Band gap, ionisation energy, surface energy and electron affinity for a set of films with (110) faces

Below are the band gap, ionisation energy, surface energy and electron affinity of 10 films with (110) faces. The values come from PBE calculations done in VASP, not from measurement.

```
crystal        crystal structure    film  band gap (eV)  ionisation energy (eV)  surface energy (J/m²)  electron affinity (eV)
Cs2PbCl6(110)              Fm-3m  15.3 Å            1.4                    7.29                  0.073                    5.90
Pb2SeS(110)                 P4mm  12.3 Å            1.2                    4.52                  0.147                    3.31
ZnSe(110)            zinc blende   4.1 Å            2.4                    5.82                  0.236                    3.43
InAs(110)            zinc blende   4.4 Å            1.5                    5.10                  0.360                    3.61
LaOF(110)           half-Heusler   4.1 Å            4.0                    5.32                  0.535                    1.33
LiH(110)               rock salt  11.4 Å            3.1                    4.37                  0.726                    1.30
YScN2(110)                P4/mmm   4.7 Å            0.4                    2.84                  0.903                    2.43
ScAlN2(110)               P4/mmm   6.4 Å            1.2                    3.62                  0.992                    2.45
LiZnN(110)          half-Heusler   8.7 Å            0.6                    3.90                  1.021                    3.34
ZrSiO4(110)                F-43m   8.8 Å            0.9                    5.88                  1.412                    4.95
```

As a rule, the electron affinity tends to be larger where the ionisation energy is higher. Against the tendency, the electron affinity of LaOF(110) is smaller than that of LiZnN(110) (1.33 eV against 3.34 eV), even though LaOF(110) has the higher ionisation energy (5.32 eV against 3.90 eV).